Calculated Young's modulus and formation energy for crystals that contain zirconium

For 10 crystals that contain zirconium, the Young's modulus and formation energy given here come from PET-OMat-S calculations run in UPET.

```
crystal	structure	Young's modulus (GPa)	formation energy (eV/atom)
ZrIrSi2	Pmn2_1	149.62	-0.728
ZrTi2TaSi4	Pm	240.55	-0.726
ZrVRuN3	P-6	199.27	-0.411
ZrMoN2	R-3m	205.41	-1.004
MgZr3	Cu3Au type	92.53	0.022
Zr4C3N	Pm-3m	390.17	-1.185
Zr3HfC2N2	Pmm2	381.43	-1.430
ZrHfTi2N4	P2/m	358.05	-1.766
ZrCo3P2	P6/mmm	204.94	-0.716
ZrAlC2	P4/mmm	270.98	-0.038
```

Crystals with a higher formation energy mostly have a lower Young's modulus, though not without exception. The tendency does not hold for ZrAlC2 and ZrIrSi2. With a higher formation energy (−0.038 eV/atom against −0.728 eV/atom), ZrAlC2 still has a higher Young's modulus (270.98 GPa against 149.62 GPa). Zr4C3N has the highest Young's modulus in the table (390.17 GPa), and MgZr3 has the lowest Young's modulus (92.53 GPa).